The table lists the distance to the site's neighbours, change in volume per atom and density of states near the Fermi level of 9 point defects in crystals that contain tellurium, calculated with r2SCAN+rVV10 in the unnamed code.

```
crystal     crystal structure                      defect  mean distance to neighbours (Å)  change in volume (%)  DOS within 0.4 eV of the Fermi level (states/eV per atom)
Ge3Bi2Te6                 R3m  Sb-doped, cell of 33 atoms                             3.14                 -0.71                                                        0.2
V2Mo2Te7Se               P3m1                    16.7% Fe                             2.64                 -0.18                                                        0.3
ReWTeS3                P2_1/m  Cl-doped, cell of 24 atoms                             2.78                 -0.07                                                        0.3
WMoTe2Se2                  Pm                      25% Sb                             2.78                 -0.75                                                        0.4
SiSnTe                 P4/nmm  Se-doped, cell of 24 atoms                             2.85                 -1.18                                                        0.4
MnGe2Te4                 R-3m  Sn-doped, cell of 28 atoms                             2.93                  2.04                                                        0.4
SiTe2               CdI2 type  Cu-doped, cell of 27 atoms                             2.69                 -1.28                                                        0.4
Zr2TiWTe8                 P-1  Ta-doped, cell of 36 atoms                             2.82                 -0.43                                                        0.5
Hf3Te2                 I4/mmm                     3.7% Ti                             3.06                 -0.55                                                        0.5
```

At 3.14 Å, Sb-doped Ge3Bi2Te6 showed the largest distance to the site's neighbours of the table. V2Mo2Te7Se with 16.7% Fe showed the smallest distance to the site's neighbours, at 2.64 Å. In these results, distance to the site's neighbours and density of states near the Fermi level did not appear to be related in any clear way.